# Results for films with (001) faces: surface energy and minimum direct gap

This table holds calculated surface energy and minimum direct gap for 7 films with (001) faces. The calculations used PBE and were run in GPAW.

```
crystal       crystal structure    film  surface energy (J/m²)  minimum direct gap (eV)
NaMgAs(001)              P4/nmm  14.4 Å                    0.3                    1.001
CaSnO3(001)                Pnma   8.4 Å                    1.1                    1.355
ZrSO(001)                 P2_13   8.6 Å                    1.3                    2.248
SrO(001)              rock salt  10.4 Å                    0.5                    2.387
MgTa2O6(001)           P4_2/mnm  18.5 Å                    2.0                    2.793
SrMoO4(001)              I4_1/a  12.2 Å                    0.4                    3.561
SrCO3(001)                 Pnma  17.0 Å                    0.6                    3.635
```

The largest minimum direct gap is found for SrCO3(001), with 3.635 eV. The smallest is found for NaMgAs(001), with 1.001 eV. Knowing the minimum direct gap of a crystal here says little about its surface energy. Mean minimum direct gap: 3.194 eV for the 3 crystals that contain strontium, 1.849 eV for the rest.